Calculated lattice parameter a and density for crystals of space group Pm-3m that contain nitrogen

Below you will find lattice parameter a and density of 10 crystals of space group Pm-3m that contain nitrogen. The numbers come from SevenNet-l3i5 calculations run in SevenNet 0.13.0. Keep in mind that the mean atomic mass is taken from the formula rather than calculated.

<table>
<tr><th>crystal</th><th>a (Å)</th><th>density (g/cm³)</th><th>mean atomic mass (u)</th></tr>
<tr><td>PdCu3N</td><td>3.88</td><td>8.9</td><td>62</td></tr>
<tr><td>HfTi3N4</td><td>4.34</td><td>7.7</td><td>47</td></tr>
<tr><td>Cd3PdN</td><td>4.44</td><td>8.7</td><td>92</td></tr>
<tr><td>TiIn3N4</td><td>4.59</td><td>7.7</td><td>56</td></tr>
<tr><td>AlIn3N4</td><td>4.60</td><td>7.3</td><td>53</td></tr>
<tr><td>Ca3SiN</td><td>4.82</td><td>2.4</td><td>32</td></tr>
<tr><td>Ca3GeN</td><td>4.83</td><td>3.1</td><td>41</td></tr>
<tr><td>Ca3AuN</td><td>4.84</td><td>4.8</td><td>66</td></tr>
<tr><td>Ca3SbN</td><td>4.87</td><td>3.7</td><td>51</td></tr>
<tr><td>Ca3SnN</td><td>4.90</td><td>3.6</td><td>51</td></tr>
</table>

Of all the crystals listed, Ca3SnN has the largest lattice parameter a (4.90 Å) and PdCu3N the smallest (3.88 Å). Sorting by lattice parameter a mostly sorts by density in reverse: crystals with a larger lattice parameter a generally show a lower density.

The trend breaks for Ca3SbN and Ca3SiN. With 4.87 Å against 4.82 Å, the lattice parameter a of Ca3SbN is larger, while its density of 3.7 g/cm³ is higher than the 2.4 g/cm³ of Ca3SiN. For Ca3SiN 4.82 Å, Ca3GeN 4.83 Å, Ca3SnN 4.90 Å, with one element stepping down the periodic table, the lattice parameter a goes up at every step. The 5 crystals that contain calcium have a mean lattice parameter a of 4.85 Å, against 4.37 Å for the rest.